## The density of states near the Fermi level, formation energy, density and lattice parameter a of crystals of the Cu3Au type

What follows is a table of 18 crystals of the Cu3Au type with their density of states near the Fermi level, formation energy, density and lattice parameter a, each value calculated with LDA in GPAW.

| crystal | DOS within 0.2 eV of the Fermi level (states/eV per atom) | formation energy (eV/atom) | density (g/cm³) | a (Å) |
|---|---|---|---|---|
| Cd3Ni | 0.4 | 0.049 | 10.1 | 4.024 |
| LuIn3 | 0.4 | -0.421 | 9.8 | 4.454 |
| VIr3 | 0.6 | -0.483 | 19.5 | 3.767 |
| Ag3Pt | 0.3 | 0.010 | 13.8 | 3.965 |
| YAl3 | 0.3 | -0.475 | 3.8 | 4.186 |
| NbRh3 | 0.5 | -0.555 | 11.9 | 3.823 |
| Ag3Sn | 0.3 | -0.019 | 10.5 | 4.122 |
| TaHg3 | 0.3 | 0.237 | 17.2 | 4.228 |
| TiAl3 | 0.6 | -0.397 | 3.6 | 3.913 |
| InAg3 | 0.3 | -0.060 | 10.7 | 4.085 |
| AuPt3 | 1.0 | 0.072 | 21.3 | 3.935 |
| RuW3 | 0.9 | 0.254 | 18.2 | 3.907 |
| MnNi3 | 1.3 | -0.034 | 9.3 | 3.456 |
| PtMo3 | 0.8 | -0.119 | 13.6 | 3.896 |
| CaTl3 | 0.5 | -0.335 | 10.6 | 4.675 |
| ZrIr3 | 0.7 | -0.751 | 18.7 | 3.902 |
| NiW3 | 0.7 | 0.149 | 18.0 | 3.830 |
| HfRh3 | 0.9 | -0.753 | 14.0 | 3.869 |

The lattice parameter a ranges from 3.456 Å for MnNi3 up to 4.675 Å for CaTl3. The density of states near the Fermi level and the lattice parameter a broadly run against each other here, so that a higher density of states near the Fermi level usually comes with a smaller lattice parameter a. AuPt3 and NbRh3 go against the trend. With a density of states near the Fermi level of 1.0 states/eV per atom, AuPt3 lies above NbRh3 at 0.5 states/eV per atom, while its lattice parameter a is larger, at 3.935 Å against 3.823 Å. The same happens with CaTl3 and Ag3Pt. At 0.5 states/eV per atom, CaTl3 has a higher density of states near the Fermi level than Ag3Pt (0.3 states/eV per atom), but its lattice parameter a (4.675 Å) is still larger than that of Ag3Pt (3.965 Å). Among the crystals that contain nickel, of which there are 3, the mean lattice parameter a comes to 3.770 Å. The other crystals have a mean of 4.048 Å.